The rows hold 9 crystals that contain aluminium. Their effective hole mass and band gap are calculated values, obtained with AM05 in SIESTA. PBE was used for the relaxation that preceded these calculations. The mean atomic mass was not computed. It is read off the chemical formula. Measured band gaps are usually larger than those from AM05.

| crystal | structure | hole mass (mₑ) | band gap (eV) | mean atomic mass (u) |
|---|---|---|---|---|
| Al4SbAs2P | R3m | 0.26 | 0.5 | 51.31 |
| Al2GaSb3 | Imm2 | 0.12 | 0.8 | 81.49 |
| Al4AsP3 | P-43m | 0.30 | 1.2 | 34.47 |
| Al4As3P | P-43m | 0.25 | 1.4 | 45.46 |
| Al2Ga2AsP3 | Pm | 0.24 | 1.4 | 45.16 |
| Y2Sc3AlN6 | P3m1 | 0.48 | 1.4 | 35.31 |
| Al4GaP5 | I-4 | 0.31 | 1.6 | 33.25 |
| Y3Al2BN6 | P3m1 | 2.44 | 1.7 | 34.63 |
| LaScAl2O6 | I-42m | 1.04 | 3.1 | 33.38 |

Sort the rows by band gap, and the mean atomic mass mostly falls. Compare Al4As3P with Al4AsP3. The band gap is 1.4 eV for Al4As3P and 1.2 eV for Al4AsP3. The mean atomic mass is 45.46 u and 34.47 u. So Al4As3P has the larger band gap and yet the higher mean atomic mass. The largest band gap belongs to LaScAl2O6 (3.1 eV), and the smallest band gap to Al4SbAs2P (0.5 eV).